Calculated maximum zone-centre phonon frequency without LO shift, minimum optical phonon frequency and mean nearest-neighbour distance of crystals that contain sulfur

For 10 crystals that contain sulfur, the table gives the maximum zone-centre phonon frequency without LO shift, minimum optical phonon frequency and mean nearest-neighbour distance. These are calculated values, obtained with HSE06+D3 in VASP.

<table>
<tr><th>crystal</th><th>max. phonon at Γ, no LO shift (cm⁻¹)</th><th>min. optical phonon at Γ (cm⁻¹)</th><th>mean nearest-neighbour distance (Å)</th></tr>
<tr><td>H4CSN2 (Pnma)</td><td>3599</td><td>−41.6</td><td>1.1386</td></tr>
<tr><td>AlS (P6_3/mmc)</td><td>510</td><td>17.9</td><td>2.3012</td></tr>
<tr><td>Sb2S3 (Pnma)</td><td>361</td><td>18.8</td><td>2.4852</td></tr>
<tr><td>WS2 (P6_3/mmc)</td><td>460</td><td>21.9</td><td>2.3909</td></tr>
<tr><td>GaInS3 (Cmc2_1)</td><td>396</td><td>40.4</td><td>2.3255</td></tr>
<tr><td>Au2C2SN2O (Pm)</td><td>2327</td><td>40.5</td><td>1.4458</td></tr>
<tr><td>Zr3SeS5 (R3)</td><td>334</td><td>65.6</td><td>2.5682</td></tr>
<tr><td>CSO (R3m)</td><td>2103</td><td>85.7</td><td>1.2900</td></tr>
<tr><td>MoS2 (R3m)</td><td>495</td><td>301.2</td><td>2.3811</td></tr>
<tr><td>PtS2 (CdI2 type)</td><td>352</td><td>326.8</td><td>2.3707</td></tr>
</table>

By and large, the maximum zone-centre phonon frequency without LO shift and the mean nearest-neighbour distance move in opposite directions here: where the maximum zone-centre phonon frequency without LO shift is higher, the mean nearest-neighbour distance is usually smaller. Compare WS2 with PtS2. The maximum zone-centre phonon frequency without LO shift is 460 cm⁻¹ for WS2 and 352 cm⁻¹ for PtS2, so WS2 has the higher maximum zone-centre phonon frequency without LO shift. Even so, its mean nearest-neighbour distance is larger: 2.3909 Å against 2.3707 Å. The phonon frequencies below follow the usual convention, with imaginary values printed as negative numbers. Their presence means this form of the structure is not stable.